## Fermi velocity and density of states near the Fermi level for a set of crystals of space group R-3m

Calculations with AM05 in Elk 10.4.9 were carried out for 9 crystals of space group R-3m, and the resulting Fermi velocity and density of states near the Fermi level are collected in the table. The crystal structures had been relaxed beforehand with PBEsol, a different method from the one used here. The mean atomic mass in the table is not a result of the calculations but follows directly from the formula.

| crystal | mean atomic mass (u) | mean Fermi velocity (×10⁵ m/s) | DOS within 0.2 eV of the Fermi level (states/eV per atom) |
|---|---|---|---|
| InAuO2 | 85.9 | 1.873 | 0.2 |
| ZrTaC2 | 74.0 | 7.286 | 0.3 |
| TaNbC2 | 74.5 | 7.587 | 0.3 |
| AlNi | 42.8 | 6.352 | 0.4 |
| TaVC2 | 64.0 | 5.026 | 0.4 |
| MgAl | 25.6 | 11.817 | 0.4 |
| Li | 6.9 | 7.683 | 0.5 |
| VMoC2 | 42.7 | 5.171 | 0.6 |
| CoCu | 61.2 | 3.409 | 1.0 |

Where a crystal has a higher mean atomic mass than another, its density of states near the Fermi level is in most cases lower. An exception is found for CoCu and MgAl: CoCu has the higher mean atomic mass of the two (61.2 u against 25.6 u), yet its density of states near the Fermi level is higher (1.0 states/eV per atom against 0.4 states/eV per atom).